Table 1 lists the outward shift of the neighbours, defect formation energy and maximum shift of a host atom of 9 point defects in crystals that contain strontium, calculated at the SevenNet-l3i5 level with SevenNet.

```
crystal     crystal structure                                                      defect  mean outward shift of neighbours (Å)  defect formation energy (eV)  max. shift of a host atom (Å)
SrCeO3                   P3m1                                Sr vacancy, cell of 44 atoms                                   0.2                           7.5                          0.661
Na2SrCdSb2             Pmc2_1  Sb vacancy (next to 2 Cd, 6 Na and 1 Sr), cell of 23 atoms                                   0.1                           1.3                          0.474
Sr2PbO4                  Pbam                                Sr vacancy, cell of 27 atoms                                   0.2                           7.3                          0.420
BaSrIn2O5                  Cc                         Ba-on-Sr antisite, cell of 36 atoms                                   0.1                           0.4                          0.222
SrCu2O3                  Cmmm                                Sr vacancy, cell of 35 atoms                                   0.2                           5.8                          0.198
SrPtAs               P6_3/mmc                                Pt vacancy, cell of 23 atoms                                  -0.1                           0.9                          0.155
SrFe2As2               I4/mmm                                Fe vacancy, cell of 24 atoms                                  -0.1                           0.2                          0.122
BaSrZn2Ge2              P-6m2                                Ba vacancy, cell of 23 atoms                                   0.0                           2.4                          0.111
SrPt2             cubic Laves                                Pt vacancy, cell of 23 atoms                                   0.0                           1.8                          0.047
```

Among the crystals listed, the largest maximum shift of a host atom is found for the Sr vacancy in SrCeO3, at 0.661 Å, while the Pt vacancy in SrPt2 has the smallest, at 0.047 Å. With few exceptions, the outward shift of the neighbours is larger where the maximum shift of a host atom is larger. Exceptions do occur. The Sb vacancy in Na2SrCdSb2 has a larger maximum shift of a host atom than the Sr vacancy in SrCu2O3 (0.474 Å against 0.198 Å), yet its outward shift of the neighbours is smaller (0.1 Å against 0.2 Å). Averaged over the 4 crystals that contain oxygen, the maximum shift of a host atom is 0.375 Å. The remaining ones average 0.182 Å.

The defects are neutral, and their energies refer to atoms exchanged with the pure elements.